Listed below are 6 crystals of the CsCl type together with their mean nearest-neighbour distance, maximum atomic spin moment and product of resistivity and mean free path, as calculated with PBE using VASP 6.6.1. The column with the mean atomic mass is derived from the formula and not from any calculation.

```
crystal  mean nearest-neighbour distance (Å)  max. spin moment of an atom (μB)  mean atomic mass (u)  resistivity × mean free path (×10⁻¹⁶ Ω m²)
CrFe                                   2.446                             1.333                 53.92                                         5.2
ZrV                                    2.897                             1.635                 71.08                                         7.6
NbFe                                   2.655                             1.249                 74.38                                         6.6
FeMo                                   2.604                             1.934                 75.90                                         7.6
VFe                                    2.493                             1.125                 53.39                                         5.8
TaFe                                   2.654                             1.167                118.40                                         7.8
```

For most pairs of crystals, the one with the higher mean atomic mass also has the larger product of resistivity and mean free path. The comparison of CrFe with VFe departs from the trend: the mean atomic mass is 53.92 u for CrFe and 53.39 u for VFe, but the product of resistivity and mean free path is 5.2 ×10⁻¹⁶ Ω m² and 5.8 ×10⁻¹⁶ Ω m², so CrFe has the smaller value.

The series VFe 5.8 ×10⁻¹⁶ Ω m², NbFe 6.6 ×10⁻¹⁶ Ω m², TaFe 7.8 ×10⁻¹⁶ Ω m² differs in only one element, taken from successive rows of the same group. The product of resistivity and mean free path rises at each step. The product of resistivity and mean free path ranges from 5.2 ×10⁻¹⁶ Ω m² for CrFe to 7.8 ×10⁻¹⁶ Ω m² for TaFe.